**Films with (110) faces: ionisation energy, minimum direct gap and electron affinity**

The ionisation energy, minimum direct gap and electron affinity below were calculated for 7 films with (110) faces with rev-vdW-DF2, using CP2K. Relaxation of the structures was done earlier with r2SCAN, not with the method used here.

| crystal | crystal structure | film | ionisation energy (eV) | minimum direct gap (eV) | electron affinity (eV) |
|---|---|---|---|---|---|
| SiO2(110) | C222_1 | 4.3 Å | 8.5 | 5.466 | 3.0 |
| Cs2YAgF6(110) | Fm-3m | 10.0 Å | 5.9 | 2.375 | 3.6 |
| CsYHgSe3(110) | Cmcm | 4.1 Å | 4.9 | 1.650 | 3.4 |
| Si2GeC(110) | I-42d | 3.5 Å | 5.1 | 1.120 | 4.4 |
| ZnSnSb2(110) | I-42d | 4.5 Å | 4.9 | 0.828 | 4.3 |
| TaC(110) | zinc blende | 6.8 Å | 4.5 | 0.238 | 4.3 |
| SrSe(110) | rock salt | 13.2 Å | 4.3 | 1.685 | 2.6 |

In most cases, a crystal with a larger electron affinity has a smaller minimum direct gap. Si2GeC(110) and TaC(110) are an exception. With 4.4 eV against 4.3 eV, Si2GeC(110) has the larger electron affinity, yet its minimum direct gap of 1.120 eV is larger than the 0.238 eV of TaC(110). SiO2(110) tops the table in minimum direct gap with 5.466 eV, while TaC(110) is at the bottom with 0.238 eV.